Calculated with MACE-MPA-0 in MACE 0.3.16: lattice parameter c and bulk modulus of 11 crystals with the hcp structure.

| crystal | c (Å) | bulk modulus (GPa) |
|---|---|---|
| Os | 4.33 | 431.8 |
| Al | 4.75 | 76.7 |
| Tc | 4.36 | 292.2 |
| Na | 6.09 | 7.8 |
| Mg | 5.18 | 38.3 |
| Au | 4.84 | 136.3 |
| Be | 3.54 | 168.9 |
| Li | 4.95 | 15.1 |
| Ni | 4.06 | 203.7 |
| Hf | 5.06 | 118.8 |
| Fe | 3.91 | 203.0 |

Of all entries, Os shows the highest bulk modulus (431.8 GPa) and Na the lowest (7.8 GPa). Crystals with a larger lattice parameter c mostly have a lower bulk modulus. Os and Be go against this. Os has the larger lattice parameter c (4.33 Å against 3.54 Å), yet its bulk modulus is higher: 431.8 GPa against 168.9 GPa. Also against the tendency: Tc has a larger lattice parameter c than Fe (4.36 Å and 3.91 Å), while its bulk modulus is higher (292.2 GPa and 203.0 GPa).